This page collects calculated distance to the site's neighbours and change in volume per atom for 8 point defects in crystals that contain aluminium. The calculations were carried out in VASP 6.6.1 at the PBEsol level.

| crystal | crystal structure | defect | mean distance to neighbours (Å) | change in volume (%) |
|---|---|---|---|---|
| InAlN2 | P3m1 | Sn-doped, +1.6% biaxial strain in the (0001) plane, cell of 36 atoms | 2.145 | 1.3 |
| Y2AlGaN4 | P2/m | Ti-doped, cell of 32 atoms | 2.152 | -0.4 |
| GaAlN2 | Pmn2_1 | Pb-doped, cell of 32 atoms | 2.246 | 3.6 |
| AlGa5N6 | P3m1 | 5.56% Si | 2.259 | 4.3 |
| AlGa3As2N2 | P3m1 | Se-doped, cell of 32 atoms | 2.448 | 0.7 |
| AlCo | CsCl type | 6.25% Ni | 2.461 | 0.4 |
| Al2In3As5 | Imm2 | Mg-doped, cell of 30 atoms | 2.571 | -0.5 |
| AlInAsP | Pmm2 | Pb-doped, cell of 32 atoms | 2.736 | 2.7 |

In this table, distance to the site's neighbours and change in volume per atom do not appear to be related in any clear way.